### Crystals of space group R-3m: transverse speed of sound, elastic constant C11, elastic constant C33 and elastic constant C12

This file holds transverse speed of sound, elastic constant C11, elastic constant C33 and elastic constant C12 for 15 crystals of space group R-3m. The values come from PET-OMat-S calculations run in UPET.

```
crystal,transverse speed of sound (km/s),C11 (GPa),C33 (GPa),C12 (GPa)
Zr2Si3GeN8,3.639,319.90,429.2,223.98
Ta2W4Mo,2.492,397.90,382.8,189.52
Ta2Nb2WB5,3.808,449.11,414.7,131.28
Ta2NiRuSi2,2.292,202.44,284.8,125.47
Al4Ni2AgRu,2.929,252.94,226.5,112.51
Co3RuSi8,3.412,230.41,249.0,109.14
Ta2Nb2WSi5,2.380,217.78,179.3,99.90
GeSn5N8,3.753,317.95,366.1,99.56
TiNiSi4,3.957,188.49,235.9,94.86
Li3Fe3PtO8,2.937,246.20,138.3,80.13
TiWSi2,2.485,199.66,169.7,73.53
Co3GeSnS2,2.963,168.49,188.8,65.31
TlPb,1.139,51.62,74.1,34.57
SrLi2Ga,1.720,46.04,29.9,23.77
NaLi6Sc,2.001,25.37,25.8,13.82
```

Sorting by elastic constant C33 roughly sorts by elastic constant C12 too. Crystals with a higher elastic constant C33 mostly have a higher elastic constant C12. Compare GeSn5N8 and Al4Ni2AgRu. GeSn5N8 has the higher elastic constant C33, 366.1 GPa against 226.5 GPa. But its elastic constant C12 is lower, 99.56 GPa against 112.51 GPa. The elastic constant C12 is highest for Zr2Si3GeN8 and lowest for NaLi6Sc. The values are 223.98 GPa and 13.82 GPa. The calculations cannot tell whether each crystal can be made. Some of them are known only from calculations.